### Point defects in crystals that contain rubidium: calculated distance to the site's neighbours and change in volume per atom

This memo reports the distance to the site's neighbours and change in volume per atom of 16 point defects in crystals that contain rubidium. All values were calculated with MACE-MPA-0 using MACE 0.3.16.

<table>
<tr><th>crystal</th><th>crystal structure</th><th>defect</th><th>mean distance to neighbours (Å)</th><th>change in volume (%)</th></tr>
<tr><td>RbC8</td><td>P6/mmm</td><td>12.5% N</td><td>1.4239</td><td>-0.18</td></tr>
<tr><td>Rb2GeS3</td><td>C2/m</td><td>16.7% N</td><td>1.7410</td><td>-5.35</td></tr>
<tr><td>Rb2PtC2</td><td>P-3m1</td><td>Ga-doped, cell of 30 atoms</td><td>1.8929</td><td>4.66</td></tr>
<tr><td>RbLuO2</td><td>R-3m</td><td>25% Hf</td><td>2.1609</td><td>1.07</td></tr>
<tr><td>RbLiTa2O6</td><td>Pmm2</td><td>8.33% F</td><td>2.2852</td><td>0.76</td></tr>
<tr><td>Rb4Ni3Pd3S8</td><td>C2</td><td>Ga-doped, cell of 36 atoms</td><td>2.3833</td><td>1.52</td></tr>
<tr><td>Rb3Cr2Cl9</td><td>P6_3/mmc</td><td>Br-doped, cell of 28 atoms</td><td>2.6249</td><td>0.94</td></tr>
<tr><td>RbFe2Bi2</td><td>I4/mmm</td><td>25% Sb</td><td>2.6689</td><td>-2.01</td></tr>
<tr><td>RbH</td><td>rock salt</td><td>Na-doped, cell of 54 atoms</td><td>2.7478</td><td>-1.58</td></tr>
<tr><td>RbZn4As3</td><td>P4/mmm</td><td>Sb-doped, cell of 32 atoms</td><td>2.7867</td><td>1.23</td></tr>
<tr><td>RbIn6Au4</td><td>P-6m2</td><td>25% Cu</td><td>2.8690</td><td>-2.96</td></tr>
<tr><td>RbScCdN2</td><td>P-4m2</td><td>K-doped, cell of 30 atoms</td><td>3.1362</td><td>-0.83</td></tr>
<tr><td>RbBi2</td><td>cubic Laves</td><td>25% Cd</td><td>3.2884</td><td>-4.75</td></tr>
<tr><td>RbPb2PBr2</td><td>P-6m2</td><td>12.5% Se</td><td>3.2982</td><td>-0.37</td></tr>
<tr><td>Cs2Rb2BrCl3</td><td>Pmm2</td><td>8.33% Te, +0.8% biaxial strain in the (100) plane</td><td>3.9883</td><td>2.59</td></tr>
<tr><td>Rb</td><td>bcc</td><td>Na-doped, cell of 32 atoms</td><td>4.6650</td><td>-1.62</td></tr>
</table>

The distance to the site's neighbours ranges from 1.4239 Å for RbC8 with 12.5% N to 4.6650 Å for Na-doped Rb. From these data, no systematic connection between change in volume per atom and distance to the site's neighbours can be identified.